Below you'll find volume per atom and formation energy of 12 crystals that contain lanthanum, as calculated with PBEsol in SIESTA. Unlike the other columns, the mean atomic mass follows from the formula alone.

| crystal | volume per atom (Å³) | formation energy (eV/atom) | mean atomic mass (u) |
|---|---|---|---|
| LaScO3 (R-3c) | 13.0 | −3.716 | 46.37 |
| Ba2LaTaO6 (R-3) | 16.0 | −3.310 | 69.05 |
| LaYSi2O7 (C2) | 13.6 | −3.272 | 36.00 |
| LaAl2BiO6 (Imm2) | 10.9 | −2.827 | 49.78 |
| La2AsO2 (I4/mmm) | 20.9 | −2.737 | 76.95 |
| LaInAu2O4 (C2/m) | 17.0 | −1.588 | 88.96 |
| LaPt2SiGe (Pmm2) | 18.6 | −1.060 | 125.96 |
| LaAu2 (Imma) | 22.9 | −0.758 | 177.62 |
| LaAl2 (cubic Laves) | 21.8 | −0.490 | 64.29 |
| LaMnAu2 (P4/mmm) | 20.1 | −0.321 | 146.95 |
| LaCu (Pnma) | 23.4 | −0.100 | 101.23 |
| Li3La (Fm-3m) | 25.5 | 0.218 | 39.93 |

By and large, the formation energy is higher for crystals whose volume per atom is larger. Ba2LaTaO6 goes against this: its volume per atom is larger than that of LaAl2BiO6 (16.0 Å³ against 10.9 Å³), yet its formation energy is lower, −3.310 eV/atom against −2.827 eV/atom. For LaAl2BiO6 the volume per atom is 10.9 Å³, the smallest in the set, whereas Li3La reaches 25.5 Å³, the largest.